## Crystals that contain lead, with calculated volume per atom, density and formation energy

The following 14 crystals that contain lead were calculated with PET-MAD-S 1.6 in UPET 0.3.1, and the table reports their volume per atom, density and formation energy. The mean atomic mass column follows from the formula of each crystal and is included for reference.

| crystal | structure | volume per atom (Å³) | density (g/cm³) | mean atomic mass (u) | formation energy (eV/atom) |
|---|---|---|---|---|---|
| LiPbH3 | cubic perovskite | 10.6 | 6.82 | 43.4 | 0.1901 |
| Mg2CdPbF8 | I4/mmm | 12.5 | 5.77 | 43.4 | -3.0331 |
| MgPbSe2 | R-3m | 24.9 | 6.50 | 97.4 | -1.0438 |
| CdSnPbS3 | Pm | 24.9 | 5.94 | 89.1 | -0.5992 |
| SnPb4S5 | I4/mmm | 26.4 | 6.97 | 110.8 | -0.6484 |
| SnPbSeS | P4/mmm | 27.2 | 6.66 | 109.2 | -0.5347 |
| SnPb4TeSeS3 | Imm2 | 28.6 | 7.26 | 125.0 | -0.5789 |
| Pb5Br8Cl2 | P4/n | 30.7 | 6.30 | 116.4 | -1.2366 |
| Cs2SnPbBrCl5 | I4mm | 36.3 | 3.88 | 84.9 | -1.6869 |
| Pb2Bi2Te5 | Cm | 36.9 | 7.36 | 163.4 | -0.3403 |
| CsPbBr3 | Amm2 | 40.7 | 4.73 | 116.0 | -1.6169 |
| HgPbTe2 | P3m1 | 41.3 | 6.66 | 165.7 | -0.2453 |
| Cs2Pb2I3Cl3 | P-4m2 | 44.1 | 4.39 | 116.7 | -1.5104 |
| Rb2SnPbI6 | P4/mmm | 49.2 | 4.25 | 125.8 | -1.1852 |

Of all entries, Pb2Bi2Te5 shows the highest density (7.36 g/cm³). At the other end stands Cs2SnPbBrCl5, with 3.88 g/cm³. A higher formation energy usually goes with a higher density in this table. HgPbTe2 and SnPb4TeSeS3 run counter to this tendency. HgPbTe2 has the higher formation energy of the two, -0.2453 eV/atom against -0.5789 eV/atom, but a lower density, 6.66 g/cm³ against 7.26 g/cm³. Likewise, Rb2SnPbI6 has a higher formation energy than Mg2CdPbF8 (-1.1852 eV/atom and -3.0331 eV/atom, respectively), but a lower density (4.25 g/cm³ and 5.77 g/cm³).